### Calculated density, volume per atom and minimum direct gap for crystals that contain silicon

The table below lists the density, volume per atom and minimum direct gap of 10 crystals that contain silicon, calculated with r2SCAN in the unnamed code. The mean atomic mass listed was obtained from the formula of each crystal.

```json
[
  {"crystal": "Si3SnO8", "structure": "Cmmm", "density (g/cm³)": 5.2, "mean atomic mass (u)": 27.6, "volume per atom (Å³)": 8.796, "minimum direct gap (eV)": 4.35},
  {"crystal": "Zn2SiO4", "structure": "Pbam", "density (g/cm³)": 5.8, "mean atomic mass (u)": 31.8, "volume per atom (Å³)": 9.093, "minimum direct gap (eV)": 3.08},
  {"crystal": "Si3SnC4", "structure": "P-43m", "density (g/cm³)": 4.5, "mean atomic mass (u)": 31.4, "volume per atom (Å³)": 11.587, "minimum direct gap (eV)": 2.09},
  {"crystal": "ZrSi2N4", "structure": "Pm", "density (g/cm³)": 4.0, "mean atomic mass (u)": 29.1, "volume per atom (Å³)": 12.159, "minimum direct gap (eV)": 2.68},
  {"crystal": "HfSi2Ge3N8", "structure": "Pm", "density (g/cm³)": 5.4, "mean atomic mass (u)": 40.3, "volume per atom (Å³)": 12.372, "minimum direct gap (eV)": 2.96},
  {"crystal": "MoSi2", "structure": "P6_222", "density (g/cm³)": 6.3, "mean atomic mass (u)": 50.7, "volume per atom (Å³)": 13.299, "minimum direct gap (eV)": 0.69},
  {"crystal": "Si3SnO8", "structure": "R3m", "density (g/cm³)": 2.4, "mean atomic mass (u)": 27.6, "volume per atom (Å³)": 19.321, "minimum direct gap (eV)": 3.92},
  {"crystal": "Si5Ge", "structure": "Amm2", "density (g/cm³)": 2.9, "mean atomic mass (u)": 35.5, "volume per atom (Å³)": 20.537, "minimum direct gap (eV)": 0.76},
  {"crystal": "Si7Ge3", "structure": "Cm", "density (g/cm³)": 3.3, "mean atomic mass (u)": 41.4, "volume per atom (Å³)": 20.858, "minimum direct gap (eV)": 1.12},
  {"crystal": "SiGe4", "structure": "I-4m2", "density (g/cm³)": 4.8, "mean atomic mass (u)": 63.7, "volume per atom (Å³)": 22.207, "minimum direct gap (eV)": 0.59}
]
```

Si3SnO8 (Cmmm) came out with the largest minimum direct gap, 4.35 eV. At the other end, SiGe4 gave 0.59 eV. In most cases, the crystals with the larger minimum direct gap showed the lower mean atomic mass.

Against the tendency, Zn2SiO4 shows a larger minimum direct gap than ZrSi2N4 (3.08 eV vs. 2.68 eV), while its mean atomic mass is higher (31.8 u vs. 29.1 u). A mean minimum direct gap of 3.78 eV was found for the 3 crystals that contain oxygen, compared with 1.56 eV for the remainder.